Table of mean nearest-neighbour distance and formation energy, calculated with PBEsol in VASP 6.6.1, covering 11 crystals that contain aluminium. The mean atomic mass is not a calculated result but follows from the formula.

| crystal | mean nearest-neighbour distance (Å) | mean atomic mass (u) | formation energy (eV/atom) |
|---|---|---|---|
| Al2Ga4As5P (C222) | 2.4192 | 61.54 | -0.364 |
| La2Al3In (Pmm2) | 2.8790 | 78.93 | -0.476 |
| AlH3 (Fd-3m) | 1.7201 | 7.50 | -0.024 |
| Al3NiCuRh (P4mm) | 2.5246 | 51.02 | -0.664 |
| Al5Rh4Ir (P4/m) | 2.5731 | 73.88 | -1.065 |
| AlIn4N5 (R3m) | 2.0724 | 55.63 | -0.245 |
| AlAg4 (R-3m) | 2.7908 | 91.69 | -0.038 |
| NbAl5 (P6_322) | 2.7862 | 37.97 | -0.211 |
| Y6AlInN8 (C2/m) | 2.3249 | 49.21 | -1.491 |
| ScAlIn2O6 (R3) | 1.9892 | 39.76 | -2.471 |
| Al2InBSb2As2 (Amm2) | 2.3898 | 71.62 | 0.079 |

Most crystals with a higher mean atomic mass have a larger mean nearest-neighbour distance too, but the trend is not strict. Compare AlIn4N5 with NbAl5: AlIn4N5 has the higher mean atomic mass (55.63 u against 37.97 u) but the smaller mean nearest-neighbour distance (2.0724 Å against 2.7862 Å). Range of mean nearest-neighbour distance: from 1.7201 Å for AlH3 up to 2.8790 Å for La2Al3In.